Crystals of space group Cm compared by minimum optical phonon frequency and maximum zone-centre phonon frequency without LO shift

The table lists minimum optical phonon frequency and maximum zone-centre phonon frequency without LO shift for 21 crystals of space group Cm. All values were calculated with PET-OMat-S in UPET.

| crystal | min. optical phonon at Γ (cm⁻¹) | max. phonon at Γ, no LO shift (cm⁻¹) |
|---|---|---|
| HfVSi8C10 | 118.39 | 836.81 |
| Ta2MoSi5Ge | 113.34 | 369.74 |
| Zr3Hf3N4 | 97.10 | 507.05 |
| Ge7C | 61.65 | 594.02 |
| SiGe8Sn | 52.75 | 361.40 |
| Al2In3As2P3 | 49.56 | 405.61 |
| Ga2In2AsP3 | 46.72 | 336.19 |
| Si4Ge3Sn2C3 | 44.58 | 691.60 |
| GaIn3As4 | 40.87 | 228.96 |
| Co5Pt3Si8 | 39.83 | 427.04 |
| Ga5SbAs2P4 | 38.19 | 352.33 |
| YSc2Ga3N6 | 37.93 | 651.66 |
| Zn4Pb4SeS7 | 37.16 | 322.87 |
| SiGe2Pb | 33.62 | 411.31 |
| SiSn | 31.91 | 408.86 |
| AlB2PN2 | −74.90 | 1389.29 |
| Sn7Te3Se3S | −83.56 | 176.71 |
| GePbSb2TeSe4 | −83.86 | 202.43 |
| Y2In3BAs6 | −88.46 | 567.06 |
| Ge2Sb2Te4Se | −103.12 | 162.32 |
| NbVMoO8 | −184.59 | 919.56 |

The highest minimum optical phonon frequency belongs to HfVSi8C10 (118.39 cm⁻¹). The lowest minimum optical phonon frequency belongs to NbVMoO8 (−184.59 cm⁻¹). Compare maximum zone-centre phonon frequency without LO shift with minimum optical phonon frequency. No clear pattern emerges in this table. Split the table in two. The 3 crystals that contain tellurium average −90.18 cm⁻¹ in minimum optical phonon frequency, the others 27.54 cm⁻¹. A minus sign marks an imaginary phonon frequency in this table. Such a mode shows that the structure is not stable in this form.